# Table of density, elastic constant C13, elastic constant C33 and elastic constant C11: crystals that contain oxygen

Using the unnamed code at the PBEsol level, I obtained the density, elastic constant C13, elastic constant C33 and elastic constant C11 of 10 crystals that contain oxygen, as listed below.

```
crystal    structure  density (g/cm³)  C13 (GPa)  C33 (GPa)  C11 (GPa)
MgO         P4_2/mnm              2.7         96        205      122.3
CaRh2O6        P-31m              5.1         67         87      223.4
LuGaO3        P6_3cm              8.3        141        328      247.7
Ca2Ni2O5      P4/mmm              4.7         83        196      254.1
ZnSnO3           R-3              6.8         99        213      293.6
LuGaO3            R3              8.2         75        215      309.7
Sc2GaInO6         R3              5.4        123        254      310.2
Ba2TaRuO6     P4/mmm              8.3         88        365      336.1
ZrHfO4         P-4m2              8.4         69        314      379.3
MoSnO4        I4_1md              6.6        162        431      423.5
```

I find the highest density for ZrHfO4 (8.4 g/cm³) and the lowest for MgO (2.7 g/cm³). Crystals with a higher density mostly have a higher elastic constant C33 as well. The tendency does not hold for ZrHfO4 and MoSnO4: although the density of ZrHfO4 (8.4 g/cm³) is higher than that of MoSnO4 (6.6 g/cm³), the elastic constant C33 of ZrHfO4 (314 GPa) is lower than that of MoSnO4 (431 GPa). The density is nearly the same for LuGaO3 (R3) and Ba2TaRuO6 (8.2 g/cm³ and 8.3 g/cm³), yet their elastic constants C33 differ clearly: 215 GPa and 365 GPa.